All entries in the table come from PBE calculations in VASP and give the density, refractive index and birefringence of 7 crystals of space group I4_1md that contain oxygen.

\begin{tabular}{lrrr}
\hline
crystal & density (g/cm³) & long-wavelength refractive index & birefringence, extraordinary less ordinary index \\
\hline
ZrTiO4 & 4.733 & 2.52 & 0.1876 \\
SiGeO4 & 5.085 & 1.98 & 0.0695 \\
Ba2O3 & 5.423 & 2.00 & -0.0100 \\
SnSiO4 & 5.636 & 2.02 & 0.0825 \\
HfTiO4 & 6.872 & 2.47 & 0.1798 \\
HfSiO4 & 7.191 & 2.08 & 0.0744 \\
HfSnO4 & 7.876 & 2.15 & 0.1245 \\
\hline
\end{tabular}

HfSnO4 has the highest density (7.876 g/cm³) and ZrTiO4 the lowest density (4.733 g/cm³). Within these crystals, the density gives little guide to the refractive index. Averaged over the 3 crystals that contain hafnium, the density is 7.313 g/cm³, against 5.219 g/cm³ for the rest.

Volumes from PBE tend to be slightly above measured values, which makes the densities slightly too low.